**Survey of ionisation energy, minimum direct gap and electron affinity across films that contain selenium**

Listed below are 10 films that contain selenium together with their ionisation energy, minimum direct gap and electron affinity, each obtained from an HSE03 calculation in VASP. The geometries used here are not relaxed with the same method as the properties. They come from an earlier relaxation with PBEsol.

| crystal | crystal structure | film | ionisation energy (eV) | minimum direct gap (eV) | electron affinity (eV) |
|---|---|---|---|---|---|
| GaCu2BSe4(100) | I-4 | 10.8 Å | 5.711 | 0.9 | 4.99 |
| Te2Se(100) | C2 | 10.8 Å | 4.987 | 0.9 | 4.05 |
| PbSe(001) | rock salt | 18.3 Å | 4.594 | 1.0 | 3.57 |
| Ge2SnSe2S(11-20) | P3m1 | 7.9 Å | 4.973 | 1.2 | 3.85 |
| GaInSe2(100) | Pmn2_1 | 4.0 Å | 5.768 | 1.6 | 4.30 |
| Pb4SeS3(11-20) | R-3m | 4.2 Å | 5.145 | 2.2 | 3.00 |
| Zn5TeSe2S2(100) | Imm2 | 8.0 Å | 5.629 | 2.3 | 3.32 |
| AlCuSe2(110) | I-42d | 7.9 Å | 5.996 | 2.4 | 3.87 |
| Cd2SeS(11-20) | – | 8 Å, Se at the surface | 6.452 | 2.6 | 3.85 |
| Zn3BeSeS3(11-20) | P3m1 | 5.6 Å | 6.582 | 3.5 | 3.12 |

Of the crystals listed, Zn3BeSeS3(11-20) has the highest ionisation energy, at 6.582 eV, and PbSe(001) the lowest ionisation energy, at 4.594 eV. The ionisation energy and the minimum direct gap broadly rise together: entries whose ionisation energy is higher mostly have a minimum direct gap that is larger too. GaCu2BSe4(100) and Ge2SnSe2S(11-20) illustrate an exception: the ionisation energy of GaCu2BSe4(100) (5.711 eV) is higher than that of Ge2SnSe2S(11-20) (4.973 eV), but the minimum direct gap of GaCu2BSe4(100) (0.9 eV) is smaller than that of Ge2SnSe2S(11-20) (1.2 eV). Likewise, GaInSe2(100) has a higher ionisation energy than Zn5TeSe2S2(100) (5.768 eV and 5.629 eV respectively), whereas its minimum direct gap, at 1.6 eV, is smaller than that of Zn5TeSe2S2(100), at 2.3 eV.